The surface energy and mean nearest-neighbour distance shown here for 10 films that contain titanium were not measured but calculated, with SevenNet-l3i5 as implemented in SevenNet 0.13.0.

<table>
<tr><th>crystal</th><th>crystal structure</th><th>film</th><th>surface energy (J/m²)</th><th>mean nearest-neighbour distance (Å)</th></tr>
<tr><td>TiGa3(100)</td><td>I4/mmm</td><td>7.6 Å</td><td>1.22</td><td>2.6942</td></tr>
<tr><td>Ti2AlCu(110)</td><td>Pmmm</td><td>9.2 Å</td><td>1.40</td><td>2.6851</td></tr>
<tr><td>TiPd(100)</td><td>Pmma</td><td>11.5 Å</td><td>1.42</td><td>2.6824</td></tr>
<tr><td>TiMo(100)</td><td>Cmmm</td><td>11.1 Å</td><td>2.13</td><td>2.6704</td></tr>
<tr><td>TiMoSi4(110)</td><td>F222</td><td>4.0 Å</td><td>1.50</td><td>2.5571</td></tr>
<tr><td>TiPtSi2(010)</td><td>Pmn2_1</td><td>11.3 Å</td><td>1.39</td><td>2.5044</td></tr>
<tr><td>TiMoSi2(100)</td><td>Pmn2_1</td><td>7.9 Å</td><td>1.58</td><td>2.4658</td></tr>
<tr><td>TiNiGe(010)</td><td>Pnma</td><td>7.5 Å</td><td>1.76</td><td>2.4273</td></tr>
<tr><td>Sr2TiO4(001)</td><td>I4/mmm</td><td>6.3 Å</td><td>0.68</td><td>2.1757</td></tr>
<tr><td>TiNbN2(11-20)</td><td>P3m1</td><td>9.6 Å</td><td>1.18</td><td>1.9666</td></tr>
</table>

Of the crystals in the table, TiGa3(100) had the largest mean nearest-neighbour distance, at 2.6942 Å, and TiNbN2(11-20) the smallest, at 1.9666 Å. Ordering the crystals by mean nearest-neighbour distance did not bring their surface energy into any evident pattern. With values of mean nearest-neighbour distance of 2.6824 Å and 2.6704 Å, TiPd(100) and TiMo(100) were almost alike in this respect, yet their surface energy was clearly different: 1.42 J/m² for TiPd(100) and 2.13 J/m² for TiMo(100).